## Crystals that contain germanium: density and mean nearest-neighbour distance

Table of density and mean nearest-neighbour distance for 11 crystals that contain germanium. The calculations were done in CP2K with PBEsol. The column for mean atomic mass is just taken from the formula, no calculation involved.

```
crystal,structure,mean atomic mass (u),density (g/cm³),mean nearest-neighbour distance (Å)
GeBiSbTe4,I-4m2,130.5,6.585,3.020
Ge2SnSe3,Cm,83.5,5.694,2.713
Hf2PdPtSiGe,Pmm2,126.5,11.296,2.613
MgGeP2,R-3m,39.7,3.640,2.588
SiGe7,P3m1,67.1,4.788,2.458
Si5Ge6Pb,P3m1,65.3,4.627,2.445
Co2NiPtGe4,Pm,82.8,9.793,2.379
Si5GeSn2C2,Cm,47.4,4.202,2.102
Ge3SnO8,P2,38.7,6.283,1.908
ZrGeO4,C2/m,38.0,4.774,1.860
Y2Ge2O7,C2/m,39.6,4.629,1.856
```

In most cases the crystal with the higher mean atomic mass also has the larger mean nearest-neighbour distance. Compare Co2NiPtGe4 with MgGeP2: mean atomic mass is 82.8 u and 39.7 u, mean nearest-neighbour distance is 2.379 Å and 2.588 Å. So Co2NiPtGe4 has the higher mean atomic mass but the smaller mean nearest-neighbour distance. The mean nearest-neighbour distance runs from 1.856 Å for Y2Ge2O7 up to 3.020 Å for GeBiSbTe4. MgGeP2 and Y2Ge2O7 have nearly the same mean atomic mass (39.7 u and 39.6 u) but clearly different mean nearest-neighbour distances: 2.588 Å and 1.856 Å.